**Results for point defects in crystals that contain tin: maximum shift of a host atom and defect formation energy**

This table holds maximum shift of a host atom and defect formation energy of 7 point defects in crystals that contain tin, each computed with PBE using the unnamed code.

| crystal | crystal structure | defect | max. shift of a host atom (Å) | defect formation energy (eV) |
|---|---|---|---|---|
| Si3Sn | P-4m2 | Li interstitial, +1.6% biaxial strain in the (001) plane, cell of 33 atoms | 0.04 | −0.02 |
| CuAuSnBi | P3m1 | Cu vacancy, cell of 35 atoms | 0.16 | 0.03 |
| Si6GeSn | P-42m | Sn-on-Si antisite (next to 1 Ge, 2 Si and 1 Sn), cell of 32 atoms | 0.18 | 0.38 |
| GeSn4C3 | R3m | Sn-on-Ge antisite, cell of 32 atoms | 0.16 | 0.80 |
| Cu2ZnSnS4 | I-4 | Sn-on-S antisite, cell of 32 atoms | 0.51 | 2.21 |
| Si5Ge4Sn | Imm2 | Ge vacancy (next to 2 Ge and 2 Si), cell of 49 atoms | 0.57 | 2.79 |
| HfZn2SnO6 | R3 | Hf vacancy, cell of 39 atoms | 0.50 | 15.52 |

In most cases a higher defect formation energy comes with a larger maximum shift of a host atom. The comparison between the Sn-on-Ge antisite in GeSn4C3 and the Sn-on-Si antisite in Si6GeSn breaks the pattern. The defect formation energy is 0.80 eV for the Sn-on-Ge antisite in GeSn4C3 and 0.38 eV for the Sn-on-Si antisite in Si6GeSn, but the maximum shift of a host atom of the Sn-on-Ge antisite in GeSn4C3, 0.16 Å, is smaller than the 0.18 Å found for the Sn-on-Si antisite in Si6GeSn. The maximum shift of a host atom is largest for the Ge vacancy in Si5Ge4Sn and smallest for the Li interstitial in Si3Sn, at 0.57 Å and 0.04 Å.